# Calculated mean nearest-neighbour distance, density and effective hole mass of crystals that contain silver

Here are the mean nearest-neighbour distance, density and effective hole mass of 9 crystals that contain silver, as obtained from r2SCAN calculations with VASP. The mean atomic mass is not a calculated result. It follows directly from the chemical formula.

| crystal | mean nearest-neighbour distance (Å) | mean atomic mass (u) | density (g/cm³) | hole mass (mₑ) |
|---|---|---|---|---|
| CsAg2Br2Cl (Ama2) | 2.815 | 91 | 4.5 | 1.5 |
| Zn2AlAgSe4 (I-42m) | 2.441 | 73 | 5.1 | 0.4 |
| GaAg2BiO4 (P-3m1) | 2.110 | 70 | 7.8 | 1.7 |
| LiAg7O4 (R-3m) | 1.995 | 69 | 6.7 | 0.5 |
| ScInAg2S4 (I-4) | 2.485 | 63 | 4.3 | 2.1 |
| Ag4WMoO8 (F-43m) | 1.982 | 60 | 6.9 | 2.4 |
| ZnAg2SiS4 (I-42m) | 2.269 | 55 | 4.4 | 1.1 |
| AlAgS2 (P3m1) | 2.409 | 50 | 4.5 | 0.7 |
| Al4Ag3AuO8 (Imm2) | 1.958 | 47 | 7.1 | 0.5 |

The density ranges from 4.3 g/cm³ for ScInAg2S4 up to 7.8 g/cm³ for GaAg2BiO4. The mean nearest-neighbour distance and the density tend to move in opposite directions in this table. Compare Zn2AlAgSe4 with ZnAg2SiS4: at 2.441 Å against 2.269 Å, the mean nearest-neighbour distance of Zn2AlAgSe4 is larger, while its density of 5.1 g/cm³ is higher than the 4.4 g/cm³ of ZnAg2SiS4. Averaged over the 4 entries that contain oxygen, the density is 7.1 g/cm³. The remaining crystals average 4.6 g/cm³. Not all of these crystals are necessarily possible to make, and calculations like these cannot decide that. Some exist only on paper.